**Computed density of states near the Fermi level, distance to the site's neighbours and change in volume per atom of point defects in crystals that contain titanium**

The table lists the density of states near the Fermi level, distance to the site's neighbours and change in volume per atom of 10 point defects in crystals that contain titanium. All values were calculated with PBEsol in VASP.

```
crystal     crystal structure                      defect  DOS within 0.4 eV of the Fermi level (states/eV per atom)  mean distance to neighbours (Å)  change in volume (%)
Ti6CN5                   P2/m                     16.7% V                                                       0.42                           2.0886                 -1.68
TiMoN2                  P-6m2   S-doped, cell of 36 atoms                                                       0.54                           2.2940                  2.97
Ti5Ge3               P6_3/mcm  Ta-doped, cell of 32 atoms                                                       0.72                           2.6618                  0.53
Hf2Ti3N5               I4/mmm                       20% O                                                       0.42                           2.1572                  0.25
Ti5NbN6                 P-3m1  Hf-doped, cell of 48 atoms                                                       0.41                           2.1845                  0.41
ZrTiCN                   P4mm                       25% V                                                       0.32                           2.2212                 -4.23
TiCo2NiSi2             Pmc2_1                      25% Al                                                       0.68                           2.5710                  1.34
TiO                 NiAs type  Pb-doped, cell of 36 atoms                                                       0.46                           2.4691                  4.77
Ti4AlGa3                 Pmmm  Pb-doped, cell of 32 atoms                                                       0.75                           2.8747                  2.00
Ti6C5N                  P-3m1                    16.7% Hf                                                       0.21                           2.2454                  4.06
```

- In most cases, the density of states near the Fermi level is higher where the distance to the site's neighbours is larger. This is a tendency, not a rule.
- Compare Ti6C5N with 16.7% Hf and Ti6CN5 with 16.7% V. Ti6C5N with 16.7% Hf has the larger distance to the site's neighbours, 2.2454 Å against 2.0886 Å. But its density of states near the Fermi level is lower, 0.21 states/eV per atom against 0.42 states/eV per atom.
- Of the crystals listed, 6 contain nitrogen. On average their density of states near the Fermi level is 0.39 states/eV per atom. The other crystals average 0.65 states/eV per atom.